### Point defects in crystals that contain carbon and their distance to the site's neighbours and maximum gap near the Fermi level

The following table gives distance to the site's neighbours and maximum gap near the Fermi level for 13 point defects in crystals that contain carbon. Each value is a calculated one. The method is r2SCAN, and the program is VASP 6.6.1.

```
crystal  crystal structure                      defect  mean distance to neighbours (Å)  max. gap near the Fermi level (eV)
Ag2CO3              P2_1/m  Ge-doped, cell of 36 atoms                           1.7274                               0.560
ZrC                 P6_3mc  Al-doped, cell of 36 atoms                           2.0986                               0.922
LiC                   Immm  Ga-doped, cell of 32 atoms                           1.7806                               1.005
GeC            zinc blende                     6.25% P                           2.2672                               1.282
Si4SnC5               P3m1  Ga-doped, cell of 40 atoms                           2.0170                               1.560
SiC            zinc blende   N-doped, cell of 54 atoms                           1.9117                               1.692
Mg2C3                 Pnnm                     8.33% O                           1.9577                               1.803
Hf2CN4               P-3m1  Sn-doped, cell of 28 atoms                           2.0872                               2.030
CuCSN                  R3m  Te-doped, cell of 32 atoms                           2.0229                               2.239
Si4PbC5                I-4                        5% N                           1.9550                               2.327
CdCO3                 R-3c                       25% B                           1.3635                               2.942
KCSN                  Pbcm                      25% Ca                           2.5251                               3.554
C                  diamond   P-doped, cell of 32 atoms                           1.7133                               3.856
```

The maximum gap near the Fermi level ranges from 0.560 eV for Ge-doped Ag2CO3 to 3.856 eV for P-doped C. We find no clear link between the distance to the site's neighbours and the maximum gap near the Fermi level here.